## Calculated mean nearest-neighbour distance and surface energy for films with (010) faces

The numbers below are calculated, not measured: mean nearest-neighbour distance and surface energy for 10 films with (010) faces, obtained with MACE-MPA-0+D3(BJ) in MACE 0.3.16.

| crystal | crystal structure | film | mean nearest-neighbour distance (Å) | surface energy (J/m²) |
|---|---|---|---|---|
| ZnSiN2(010) | Pna2_1 | 9.5 Å | 1.78 | 2.5 |
| SnSiO4(010) | Cmmm | 9.8 Å | 1.86 | 1.6 |
| Li3AlGa2O6(010) | C2/m | 4.3 Å | 1.90 | 2.1 |
| In2Ag3BiO6(010) | C2/m | 5.1 Å | 2.10 | 1.0 |
| Ca3MnO4(010) | C2/m | 5.0 Å | 2.20 | 1.8 |
| Na2PbO2(010) | P2_12_12_1 | 10.1 Å | 2.23 | 0.8 |
| GaIn2AsP2(010) | Imm2 | 18.4 Å | 2.45 | 0.9 |
| Ta2As3P(010) | Cm | 10.0 Å | 2.53 | 2.2 |
| InS(010) | Pnnm | 10.7 Å | 2.58 | 0.8 |
| RbHfAgTe3(010) | P2_1/m | 12.5 Å | 2.89 | 0.5 |

Looking down the columns, crystals with a higher surface energy usually show a smaller mean nearest-neighbour distance. For Ta2As3P(010) and In2Ag3BiO6(010), the surface energy is 2.2 J/m² and 1.0 J/m², and the mean nearest-neighbour distance is 2.53 Å and 2.10 Å. Here the crystal with the higher surface energy has the larger mean nearest-neighbour distance, against the tendency. In this set, RbHfAgTe3(010) has the largest mean nearest-neighbour distance, 2.89 Å, and ZnSiN2(010) the smallest, 1.78 Å.